**Crystals of space group R-3m: calculated Grüneisen parameter and basal-plane phonon-limited hole mobility at 300 K**

Listed below are the calculated Grüneisen parameter and basal-plane phonon-limited hole mobility at 300 K of 6 crystals of space group R-3m. The calculations were done with PBEsol in Quantum ESPRESSO. Mobilities combine HSE06 bands (VASP) with GGA electron–phonon couplings (Quantum ESPRESSO). The mean atomic mass in the table is not a result of the calculations. It follows directly from the chemical formula.

| crystal | mean atomic mass (u) | Grüneisen parameter at 300 K | basal-plane phonon-limited hole mobility at 300 K (cm²/(V s)) |
|---|---|---|---|
| YTlS2 | 89.35 | 1.65 | 77 |
| NaYSe2 | 67.46 | 1.40 | 44 |
| InAgO2 | 63.67 | 1.05 | 19 |
| CdGeN2 | 53.26 | 2.03 | 59 |
| MgGeN2 | 31.24 | 1.66 | 99 |
| ScAlN2 | 24.99 | 1.77 | 180 |

Looking down the table, one sees that the basal-plane phonon-limited hole mobility at 300 K mostly follows the Grüneisen parameter: crystals with a larger Grüneisen parameter usually have a higher basal-plane phonon-limited hole mobility at 300 K. A comparison of CdGeN2 with MgGeN2 runs against this tendency: CdGeN2 has a larger Grüneisen parameter (2.03 against 1.66), and yet its basal-plane phonon-limited hole mobility at 300 K, 59 cm²/(V s), is lower than the 99 cm²/(V s) of MgGeN2.

Averaged over the 3 crystals that contain nitrogen, the Grüneisen parameter is 1.82. For the others, the mean is 1.37. Among the crystals in the table, CdGeN2 has the largest Grüneisen parameter (2.03) and InAgO2 has the smallest Grüneisen parameter (1.05).